The distance to the site's neighbours and substitution energy of point defects in crystals that contain sulfur from calculation

I calculated the distance to the site's neighbours and substitution energy of 10 point defects in crystals that contain sulfur with HSE06, using the unnamed code, and collect the results in the table below.

```
crystal     crystal structure                      defect  mean distance to neighbours (Å)  substitution energy (eV)
Cu2GeSe2S              Cmc2_1   N-doped, cell of 36 atoms                           1.9562                      2.11
Cu2GeS3                  Imm2   P-doped, cell of 30 atoms                           2.2363                      1.56
ZnS                       R3m  Co-doped, cell of 30 atoms                           2.3348                      0.08
In5AgSe4S4              P-42m  Al-doped, cell of 28 atoms                           2.3568                     −0.97
BaAl2Se2S2               Cccm  As-doped, cell of 28 atoms                           2.4501                      2.89
MgHgS2                     Cm  Ag-doped, cell of 32 atoms                           2.5177                      4.19
Nb3S4                  P6_3/m  Mo-doped, cell of 28 atoms                           2.5606                      0.89
Cu2ZnSnS4                 I-4  Na-doped, cell of 32 atoms                           2.5834                     −0.91
Y2CS                     R-3m  Si-doped, cell of 28 atoms                           2.7291                      0.69
Cu3AsS4                Pmn2_1  Pb-doped, cell of 32 atoms                           2.8097                      1.42
```

Of the crystals in the table, Pb-doped Cu3AsS4 has the largest distance to the site's neighbours, 2.8097 Å, and N-doped Cu2GeSe2S has the smallest, 1.9562 Å. I see no systematic connection between the distance to the site's neighbours and the substitution energy in these data. Of the crystals in the table, 3 contain selenium. Their distance to the site's neighbours averages 2.2544 Å, against 2.5388 Å for all others.